Numerical results for crystals of space group R-3m that contain antimony: density of states near the Fermi level, mean nearest-neighbour distance and density

Listed below are 12 crystals of space group R-3m that contain antimony with their density of states near the Fermi level, mean nearest-neighbour distance and density, calculated in SIESTA 5.4.2 at the PBEsol level. The column of mean atomic mass is derived from the formula alone.

```
crystal	DOS within 0.2 eV of the Fermi level (states/eV per atom)	mean nearest-neighbour distance (Å)	mean atomic mass (u)	density (g/cm³)
Bi2SbCl	0.64	3.08	143.8	8.466
AgSbTe2	0.25	2.99	121.2	7.278
CuSbTe2	0.32	2.87	110.1	7.214
SnSb3	0.36	2.95	121.0	6.869
In2SbP	0.47	2.83	95.6	6.548
Ga2SbP	0.42	2.64	73.0	6.021
BSb	0.06	2.02	66.3	5.947
In2SbCl	0.49	3.02	96.7	5.627
Cr2SbCl	0.32	2.73	65.3	5.321
Ga2SbCl	0.46	2.85	74.2	5.056
Li4GaIn2Sb	0.31	2.82	56.1	5.016
Al2SbCl	0.55	2.84	52.8	3.715
```

- Of all entries, Bi2SbCl has the largest mean nearest-neighbour distance (3.08 Å) and BSb the smallest mean nearest-neighbour distance (2.02 Å).
- Across the table, the mean atomic mass mostly increases with the mean nearest-neighbour distance.
- Compared with Ga2SbP, Al2SbCl has a larger mean nearest-neighbour distance (2.84 Å against 2.64 Å) but a mean atomic mass that is lower (52.8 u against 73.0 u). This pair runs against the tendency.
- A similar mean nearest-neighbour distance does not imply a similar mean atomic mass: CuSbTe2 has 2.87 Å and 110.1 u, Al2SbCl has 2.84 Å and 52.8 u.
- In the series Al2SbCl 2.84 Å, Ga2SbCl 2.85 Å, In2SbCl 3.02 Å, one element moves down a group of the periodic table, and the mean nearest-neighbour distance rises at every step.